**Crystals of four elements, calculated electron mean free path at 300 K, formation energy, density of states near the Fermi level and phonon-limited resistivity at 300 K**

This table holds calculated electron mean free path at 300 K, formation energy, density of states near the Fermi level and phonon-limited resistivity at 300 K for 6 crystals of four elements. The calculations used r2SCAN and were run in the unnamed code.

```
crystal	structure	electron mean free path at 300 K (nm)	formation energy (eV/atom)	DOS within 0.2 eV of the Fermi level (states/eV per atom)	resistivity from phonons at 300 K (μΩ cm)
NbAlCuAg	P4mm	14.4	-0.1159	0.3	10.7
Zr3Al3NiCu2	P-62m	4.9	-0.5766	0.5	58.6
Ti3NbAl2N2	P3m1	6.1	-1.1873	0.4	27.0
TiNbRuMo	F-43m	5.8	-0.3884	0.8	17.2
VW2CN2	Amm2	7.5	-0.4961	0.3	19.3
HfTaAlC	P-6m2	7.8	-0.7204	0.3	28.8
```

Where the formation energy is higher, the phonon-limited resistivity at 300 K is mostly lower. Compare Zr3Al3NiCu2 with Ti3NbAl2N2. The formation energy is -0.5766 eV/atom for Zr3Al3NiCu2 and -1.1873 eV/atom for Ti3NbAl2N2. The phonon-limited resistivity at 300 K is 58.6 μΩ cm for Zr3Al3NiCu2 and 27.0 μΩ cm for Ti3NbAl2N2, so Zr3Al3NiCu2 has the higher phonon-limited resistivity at 300 K despite its higher formation energy. The highest formation energy is found for NbAlCuAg, with -0.1159 eV/atom. The lowest is found for Ti3NbAl2N2, with -1.1873 eV/atom.